## Table of mean nearest-neighbour distance, maximum zone-centre phonon frequency without LO shift, refractive index and minimum optical phonon frequency for crystals that contain copper

For 11 crystals that contain copper, we calculated the mean nearest-neighbour distance, maximum zone-centre phonon frequency without LO shift, refractive index and minimum optical phonon frequency with r2SCAN, using the unnamed plane-wave code. The results are collected in the table below.

```
crystal      structure  mean nearest-neighbour distance (Å)  max. phonon at Γ, no LO shift (cm⁻¹)  long-wavelength refractive index  min. optical phonon at Γ (cm⁻¹)
CuCSN              R3m                               1.4686                                  2200                              2.14                              119
AlCuO2        P6_3/mmc                               1.8716                                   862                              2.29                               77
GaCuO2        P6_3/mmc                               1.8844                                   767                              2.34                               53
YCuO2             R-3m                               1.9270                                   679                              2.15                              127
Li2CuPS4           I-4                               2.1876                                   511                              2.28                               90
AlCuS2        P6_3/mmc                               2.2020                                   503                              2.50                               26
ZnCu2SiSeS3         Cm                               2.2276                                   489                              2.67                               78
LiTaCu2S4        P-42m                               2.3388                                   434                              2.14                               86
AlCuSe2       P6_3/mmc                               2.3274                                   393                              2.62                               13
ScCuS2           I-42d                               2.3545                                   364                              2.75                               65
TaCu3Se4         P-43m                               2.4453                                   280                              2.57                               75
```

The mean refractive index is 2.62 among the 3 crystals that contain selenium and 2.32 among all others. As a rule, the minimum optical phonon frequency tends to be lower where the refractive index is higher. Compare ZnCu2SiSeS3 and GaCuO2: ZnCu2SiSeS3 has a higher refractive index, 2.67 against 2.34, and still its minimum optical phonon frequency of 78 cm⁻¹ is higher than the 53 cm⁻¹ of GaCuO2.